Calculations with SCAN in GPAW 26.7.0 yield the minimum direct gaps for 12 crystals that contain gallium. These values make up the table. A separate relaxation with PBEsol supplied the crystal structures. No calculation enters the mean atomic mass. It is derived from the formula of each crystal.

\begin{tabular}{lrrr}
\hline
crystal & structure & minimum direct gap (eV) & mean atomic mass (u) \\
\hline
GaAlSb2 & R3m & 0.39 & 85 \\
La2GaInO6 & R3 & 4.35 & 56 \\
Al2GaIn2As5 & C2 & 1.10 & 73 \\
AlGa2AsP2 & Imm2 & 2.12 & 51 \\
GaIn3N4 & P-4m2 & 0.15 & 59 \\
AlGaIn2S6 & P-6m2 & 0.79 & 52 \\
AlGa5P6 & Cm & 1.84 & 47 \\
YGa2InO6 & R3 & 3.24 & 44 \\
AlGaCu2O4 & P-3m1 & 2.62 & 36 \\
Ga2InN3 & Cmc2\_1 & 1.43 & 49 \\
AlGa2As3 & Cm & 1.01 & 65 \\
GaAlN2 & I-42d & 3.50 & 31 \\
\hline
\end{tabular}

On the whole, the crystals with the larger minimum direct gap are those with the lower mean atomic mass. La2GaInO6 and AlGa5P6 form an exception. The minimum direct gap of La2GaInO6 (4.35 eV) is larger than that of AlGa5P6 (1.84 eV). Even so, the mean atomic mass of La2GaInO6 (56 u) is higher than that of AlGa5P6 (47 u). The tendency also fails for Al2GaIn2As5 and GaIn3N4. The minimum direct gap is larger for Al2GaIn2As5 (1.10 eV) than for GaIn3N4 (0.15 eV). The mean atomic mass, by contrast, is higher for Al2GaIn2As5 (73 u) than for GaIn3N4 (59 u). Of all crystals in the table, La2GaInO6 has the largest minimum direct gap, at 4.35 eV. The smallest minimum direct gap belongs to GaIn3N4, at 0.15 eV. A mean minimum direct gap of 3.40 eV holds for the 3 crystals that contain oxygen. The rest have a mean of 1.37 eV.